Computed minimum optical phonon frequency, elastic constant C11 and bulk modulus across crystals of space group P4/mmm

This brief covers 9 crystals of space group P4/mmm. Their minimum optical phonon frequency, elastic constant C11 and bulk modulus were calculated with r2SCAN, run in the unnamed code.

```
crystal    min. optical phonon at Γ (cm⁻¹)  C11 (GPa)  bulk modulus (GPa)
LaMg7                                68.59      80.09               37.77
Lu2Ga8Cu                             61.53     133.27               80.48
Ba2TiPbO6                          −310.24     277.56              150.11
ZrHfAsC                             −75.35     309.34              166.53
TiTa3Ru2                             86.64     309.60              224.85
Ta2AlCu                              95.34     335.19              178.38
PtWMo2                              124.20     386.19              291.72
ScAl2GaN4                           147.70     503.50              240.56
HfTaC2                              159.77     565.36              292.08
```

Of all the entries, HfTaC2 has the highest elastic constant C11, at 565.36 GPa. The lowest elastic constant C11, 80.09 GPa, is found for LaMg7. Where the elastic constant C11 is higher, the bulk modulus is mostly higher too. For Ta2AlCu and TiTa3Ru2 the order is different: Ta2AlCu has the higher elastic constant C11 (335.19 GPa versus 309.60 GPa), while its bulk modulus (178.38 GPa) is lower than that of TiTa3Ru2 (224.85 GPa). Phonon frequencies listed as negative are imaginary. Where they occur, the structure is not stable in this form. These results say nothing about whether every crystal listed can be made, and some of them exist only on paper.